**Density of states near the Fermi level and work function of films with (001) faces**

Calculations with r2SCAN in VASP 6.6.1 give the density of states near the Fermi level and work function shown here. The set holds 15 films with (001) faces. The structures were relaxed beforehand with LDA, a different method.

```
crystal          crystal structure                     film  DOS within 0.2 eV of the Fermi level (states/eV per atom)  work function (eV)
Ba2IrO4(001)                I4/mmm                    6.5 Å                                                      0.470                 2.1
BaSrIrO4(001)                    –  13 Å, Sr at the surface                                                      0.519                 2.9
ZrHf2C3(001)                  Immm                    4.9 Å                                                      0.435                 3.6
BaIrPbO4(001)                    –  13 Å, Pb at the surface                                                      0.529                 4.0
Nb2W3Mo2(001)                 C2/m                   14.0 Å                                                      0.671                 4.0
MgAg2(001)                    Immm                    4.4 Å                                                      0.338                 4.1
Ag(001)                        fcc                   16.0 Å                                                      0.244                 4.2
Co4Cu(001)                    Immm                   18.2 Å                                                      0.761                 4.2
W3Si4Ge2(001)                 C2/m                   13.7 Å                                                      0.466                 4.3
RhSn(001)                    P2_13                    7.6 Å                                                      0.563                 4.5
TiSi2(001)                    Cmcm                    7.1 Å                                                      0.412                 4.5
PdAs2(001)                    Pa-3                    8.9 Å                                                      0.380                 5.0
RhRu2(001)                    C2/c                   10.6 Å                                                      1.153                 5.1
Co3Ni2Si10(001)               C2/m                    8.0 Å                                                      0.466                 5.2
SeS(001)                    P4/mmm                   13.7 Å                                                      0.396                 5.2
```

Compare work function with density of states near the Fermi level. No clear pattern emerges in this table.